## Table of distance to the site's neighbours and change in volume per atom for point defects in crystals that contain tin

Each of the 8 point defects in crystals that contain tin in the table has its distance to the site's neighbours and change in volume per atom from a calculation with PBEsol, run in the unnamed plane-wave code.

```
crystal,crystal structure,defect,mean distance to neighbours (Å),change in volume (%)
Sn2Pb4Te5Se,P3m1,"Sb-doped, cell of 36 atoms",3.013,-0.164
Ag2HgSnSe2S2,C2,"Cl-doped, cell of 32 atoms",2.990,1.608
SiGeSn2,P3m1,"Sb-doped, cell of 32 atoms",2.829,2.134
InNi3Sn2,P6/mmm,"Mg-doped, cell of 36 atoms",2.636,-0.257
Cu2ZnSnS4,I-42m,12.5% Hf,2.405,-0.157
Si4Ge3SnC2,Cm,"P-doped, cell of 30 atoms",2.332,-0.985
CaSnO3,R-3,"Bi-doped, cell of 40 atoms",2.242,1.560
SnSiO4,C222_1,"Bi-doped, cell of 24 atoms",2.114,2.748
```

No clear connection between the change in volume per atom and the distance to the site's neighbours appears among these crystals. Bi-doped SnSiO4 has the largest change in volume per atom in the table, 2.748 %, and P-doped Si4Ge3SnC2 has the smallest, at -0.985 %.